# A comparison of density and minimum direct gap for crystals of two elements

Using vdW-DF-C09 in SIESTA 5.4.2, the density and minimum direct gap were calculated for 14 crystals of two elements, and these values make up the table below. The column for mean atomic mass follows from the formula alone and is therefore not a calculated result.

| crystal | structure | mean atomic mass (u) | density (g/cm³) | minimum direct gap (eV) |
|---|---|---|---|---|
| AlH3 | R-3c | 7.50 | 1.510 | 2.42 |
| K2Se | antifluorite | 52.39 | 2.384 | 2.38 |
| BN | R3m | 12.41 | 2.441 | 4.58 |
| Li2Se | antifluorite | 30.95 | 2.849 | 3.41 |
| BN | NiAs type | 12.41 | 3.792 | 5.10 |
| AlSb | zinc blende | 74.37 | 4.147 | 1.48 |
| ZrO2 | I4_1/amd | 41.07 | 4.765 | 4.00 |
| MoO3 | P2_1/m | 35.99 | 4.924 | 2.44 |
| Li3Bi | Fm-3m | 57.45 | 5.035 | 0.99 |
| InF3 | R-3c | 42.95 | 5.053 | 3.77 |
| GaN | zinc blende | 41.87 | 6.004 | 1.67 |
| WO3 | P4/ncc | 57.96 | 7.261 | 1.11 |
| WSe2 | P6_3/mmc | 113.93 | 9.307 | 1.57 |
| HfO2 | P4_2/nmc | 70.16 | 10.641 | 4.67 |

Crystals with a higher mean atomic mass tend to have a higher density as well, although this is a general tendency and not a strict rule. When AlSb and GaN are compared, the tendency is reversed: AlSb has the higher mean atomic mass, 74.37 u against 41.87 u, yet its density is lower, 4.147 g/cm³ against 6.004 g/cm³. The reason AlSb is less dense than GaN, despite its heavier atoms, lies entirely in the space they occupy. The volume per atom of AlSb is 29.8 Å³, compared with 11.6 Å³ for GaN, and because density equals mean atomic mass divided by volume per atom, this outweighs the difference in mass. The two ends of the range of density are HfO2, with the highest density of 10.641 g/cm³, and AlH3, with the lowest density of 1.510 g/cm³. The 4 crystals that contain oxygen have a mean density of 6.898 g/cm³, compared with 4.252 g/cm³ for the rest.